Calculations with rVV10 in the unnamed code were carried out for 12 crystals of space group Pm. The table lists the resulting minimum direct gap, volume per atom, density and formation energy.

| crystal | minimum direct gap (eV) | volume per atom (Å³) | density (g/cm³) | formation energy (eV/atom) |
|---|---|---|---|---|
| Na2C2SN2O | 3.807 | 16.81 | 1.80 | -0.724 |
| HfTiO6 | 2.152 | 11.10 | 6.03 | -2.393 |
| WMoSeS3 | 1.414 | 19.23 | 6.55 | -0.835 |
| CdSn5O6 | 1.395 | 18.37 | 6.04 | -1.262 |
| CdHg3O4 | 0.960 | 16.20 | 9.97 | -0.571 |
| Sn4Te2SeS | 0.792 | 31.22 | 5.59 | -0.383 |
| Sn4TeSeSO | 0.791 | 28.13 | 5.38 | -0.597 |
| Mo4Te3Se4S | 0.786 | 22.98 | 6.71 | -0.472 |
| Ge4Te2SeS | 0.710 | 27.09 | 5.03 | -0.184 |
| Ge3SnTe2Se2 | 0.637 | 28.46 | 5.47 | -0.213 |
| Ge6Sn2Te3Se5 | 0.588 | 27.84 | 5.41 | -0.234 |
| Y2Bi2Te3S3 | 0.577 | 30.87 | 5.78 | -1.024 |

As a rule, where the volume per atom was larger, the minimum direct gap was smaller. Sn4Te2SeS and Ge6Sn2Te3Se5 went against this trend. Sn4Te2SeS had the larger volume per atom of the two (31.22 Å³ against 27.84 Å³), yet its minimum direct gap was larger: 0.792 eV against 0.588 eV. The results said nothing about whether all of these crystals could be made. Several were purely hypothetical.